### Calculated maximum zone-centre phonon frequency without LO shift and elastic constant C33 of crystals of three elements

The following table gathers 14 crystals of three elements, together with their maximum zone-centre phonon frequency without LO shift and elastic constant C33 as calculated at the SevenNet-l3i5 level in SevenNet 0.13.0.

| crystal | structure | max. phonon at Γ, no LO shift (cm⁻¹) | C33 (GPa) |
|---|---|---|---|
| Cu2PtIr | R3m | 237.1 | 330.82 |
| Hg6Se5S | R3 | 220.9 | 66.70 |
| VMoC | P3m1 | 583.1 | 307.15 |
| InNiSb2 | P-4m2 | 223.3 | 42.35 |
| HfZnO3 | R3c | 726.7 | 205.07 |
| K5CuSe3 | P-62m | 179.2 | 40.04 |
| HfCrN2 | P-6m2 | 657.1 | 370.40 |
| Gd2BiN | P4/nmm | 484.0 | 126.07 |
| Ti6PdIr | P-6m2 | 211.8 | 174.65 |
| Ti3AlO6 | R3 | 605.2 | 261.08 |
| Sn5Te2S3 | R-3m | 209.0 | 63.89 |
| MnCoP | P-62m | 392.9 | 136.00 |
| ScAl3O6 | R3 | 699.5 | 345.66 |
| Al2Cu3S6 | R3 | 423.9 | 92.33 |

The maximum zone-centre phonon frequency without LO shift is highest for HfZnO3, at 726.7 cm⁻¹, and lowest for K5CuSe3, at 179.2 cm⁻¹. On the whole, the maximum zone-centre phonon frequency without LO shift rises along with the elastic constant C33: where the elastic constant C33 is higher, the maximum zone-centre phonon frequency without LO shift is usually higher too. You can see an exception in Cu2PtIr and HfZnO3: Cu2PtIr has the higher elastic constant C33 of the two, 330.82 GPa compared with 205.07 GPa, and still its maximum zone-centre phonon frequency without LO shift (237.1 cm⁻¹) is lower than that of HfZnO3 (726.7 cm⁻¹). If we split the table into the 3 crystals that contain oxygen and the remaining ones, the mean maximum zone-centre phonon frequency without LO shift is 677.1 cm⁻¹ for the first group and 347.5 cm⁻¹ for the second.